## On the lattice parameter a, minimum direct gap and bulk modulus of crystals of space group P-43m

This section turns to 6 crystals of space group P-43m, whose lattice parameter a, minimum direct gap and bulk modulus were computed with LDA as implemented in SIESTA and are listed in the table that follows.

\begin{tabular}{lrrr}
\hline
crystal & a (Å) & minimum direct gap (eV) & bulk modulus (GPa) \\
\hline
Si7Ge & 5.450 & 0.3 & 90.0 \\
ZnCd3Te4 & 6.289 & 0.8 & 49.4 \\
Li3TaS4 & 5.915 & 3.4 & 11.1 \\
Mg3CdTe4 & 6.413 & 1.9 & 41.2 \\
ZnCd3Se4 & 5.930 & 0.7 & 63.6 \\
ZnCd3S4 & 5.628 & 1.4 & 72.8 \\
\hline
\end{tabular}

In most cases, a crystal whose minimum direct gap is larger than that of another has the lower bulk modulus of the two, though some pairs depart from this pattern. ZnCd3S4 runs against this tendency: its minimum direct gap of 1.4 eV is larger than that of ZnCd3Te4 (0.8 eV), yet its bulk modulus, 72.8 GPa, is higher than the 49.4 GPa found for ZnCd3Te4. Of all the crystals listed, Si7Ge shows the highest bulk modulus (90.0 GPa), while the lowest bulk modulus belongs to Li3TaS4 (11.1 GPa). A steady decline in the bulk modulus is found along ZnCd3S4 72.8 GPa, ZnCd3Se4 63.6 GPa, ZnCd3Te4 49.4 GPa, where one element is exchanged for the next one down its group.